### A look at band gap, volume per atom and density across crystals of space group P1

Below you'll find the band gap, volume per atom and density of 9 crystals of space group P1. Everything was calculated in VASP at the r2SCAN level. Calculations like these don't tell us whether all of these crystals can actually be made. Some of them exist only on paper.

\begin{tabular}{lrrr}
\hline
crystal & band gap (eV) & volume per atom (Å³) & density (g/cm³) \\
\hline
Hf2Sn2TeSe4S3 & 1.089 & 32.5 & 4.82 \\
Cs3P2Br4Cl5 & 2.093 & 32.3 & 3.52 \\
AlGa2InSb3P & 0.000 & 28.2 & 4.99 \\
SnO2 & 2.890 & 27.5 & 3.04 \\
Mg3ZnCl8 & 5.611 & 27.4 & 2.13 \\
Ga3In3As5P & 0.458 & 25.0 & 5.31 \\
Re2MoSe4 & 1.240 & 21.6 & 8.60 \\
TaNbP2 & 0.000 & 15.8 & 8.80 \\
ZrW3O8 & 0.000 & 10.6 & 10.03 \\
\hline
\end{tabular}

Density and volume per atom mostly pull in opposite directions in this table. One exception is Hf2Sn2TeSe4S3 against Mg3ZnCl8: Hf2Sn2TeSe4S3 has the higher density (4.82 g/cm³ versus 2.13 g/cm³), but its volume per atom is larger, 32.5 Å³ versus 27.4 Å³. So Hf2Sn2TeSe4S3 has more volume per atom than Mg3ZnCl8 and is still denser. The reason is mass: on average its atoms weigh 94.51 u, against 35.16 u for Mg3ZnCl8. The range of volume per atom runs from 10.6 Å³ for ZrW3O8 up to 32.5 Å³ for Hf2Sn2TeSe4S3.